## Calculated mean nearest-neighbour distance and density of states near the Fermi level for crystals that contain phosphorus

Below are mean nearest-neighbour distance and density of states near the Fermi level of 10 crystals that contain phosphorus. None of the values is measured. They were computed in GPAW with PBEsol. The mean atomic mass column needs no calculation. The formula alone fixes it.

```
crystal           mean nearest-neighbour distance (Å)  DOS within 0.2 eV of the Fermi level (states/eV per atom)  mean atomic mass (u)
ScBP2 (P-3m1)                                    2.24                                                      0.271                    29
Al4P2TeSe (Fmm2)                                 2.47                                                      0.310                    47
ZrMoP2 (Imm2)                                    2.49                                                      0.283                    62
ZrCuSiP (P4/nmm)                                 2.50                                                      0.153                    53
BaZn2AsP (P4mm)                                  2.59                                                      0.063                    75
SrSnP (P4/nmm)                                   2.65                                                      0.267                    79
Al2SbP (P4/mmm)                                  2.69                                                      0.507                    52
LiAg2P (Heusler)                                 2.70                                                      0.124                    63
YP (rock salt)                                   2.80                                                      0.115                    60
Tl2PBr (P4/mmm)                                  3.19                                                      0.407                   130
```

No clear trend links the mean atomic mass to the density of states near the Fermi level here.